Calculated mean nearest-neighbour distance and formation energy of crystals of space group Pmmn

A table of 7 crystals of space group Pmmn is given below, with the mean nearest-neighbour distance and formation energy of each. These quantities were computed with PBEsol, and SIESTA was used for the calculations.

```
crystal   mean nearest-neighbour distance (Å)  formation energy (eV/atom)
Nb2O5                                   1.871                       -2.76
Ta2O5                                   1.926                       -2.97
ZrTiC2                                  2.213                       -0.79
Ni3Sb                                   2.556                       -0.11
ZrTiSi2                                 2.610                       -0.65
ZrTiGe2                                 2.651                       -0.62
CdSnSbBr                                3.031                       -0.28
```

As a rule, crystals with a larger mean nearest-neighbour distance are seen to have a higher formation energy as well, although there are exceptions. An exception to this tendency is formed by ZrTiGe2 and Ni3Sb. The mean nearest-neighbour distance of ZrTiGe2 is larger (2.651 Å against 2.556 Å), yet its formation energy (-0.62 eV/atom) is lower than that of Ni3Sb (-0.11 eV/atom). A single element is replaced by the next one down its group in the series ZrTiC2 2.213 Å, ZrTiSi2 2.610 Å, ZrTiGe2 2.651 Å. At each step, the mean nearest-neighbour distance rises.